We calculate the density and volume per atom of 15 crystals of two elements with PBE in VASP and collect the values in the table below. The mean atomic mass does not come from the calculations. It follows from the formula.

| crystal | structure | mean atomic mass (u) | density (g/cm³) | volume per atom (Å³) |
|---|---|---|---|---|
| LiH | P-3m1 | 3.97 | 0.81 | 8.12 |
| LiF | P4_2/ncm | 12.97 | 1.98 | 10.86 |
| SrCa | CsCl type | 63.85 | 2.21 | 47.98 |
| Al4Ni | P-6m2 | 33.32 | 3.69 | 14.97 |
| Ba3Si2 | P-3m1 | 93.63 | 3.98 | 39.10 |
| Mg5Te3 | Pmmm | 63.04 | 4.16 | 25.19 |
| CsEu3 | Fm-3m | 147.20 | 4.70 | 52.05 |
| Na2Bi | P6/mmm | 84.99 | 4.98 | 28.35 |
| GdCl | wurtzite | 96.35 | 5.76 | 27.78 |
| SnF3 | Im-3m | 43.93 | 5.78 | 12.63 |
| Pb2Se | Pn-3m | 164.46 | 5.84 | 46.78 |
| Sn3Br | P4/mmm | 109.01 | 6.38 | 28.38 |
| Hf2Ti | cubic Laves | 134.95 | 10.26 | 21.84 |
| TiTa2 | P4/mmm | 136.59 | 12.04 | 18.83 |
| Hf4O3 | I4/mmm | 108.85 | 13.64 | 13.25 |

In most pairs of crystals, the one with the higher density also has the higher mean atomic mass. Compare SnF3 with Ba3Si2: SnF3 has the higher density (5.78 g/cm³ versus 3.98 g/cm³) but the lower mean atomic mass (43.93 u versus 93.63 u).

We compare the two factors of the density. The mean atomic mass of Ba3Si2 is higher, which raises its density, but its volume per atom of 39.10 Å³ exceeds the 12.63 Å³ of SnF3 by enough that Ba3Si2 is still the less dense crystal. Nearly equal densities, 5.78 g/cm³ for SnF3 and 5.84 g/cm³ for Pb2Se, come with mean atomic masses that differ clearly, 43.93 u and 164.46 u.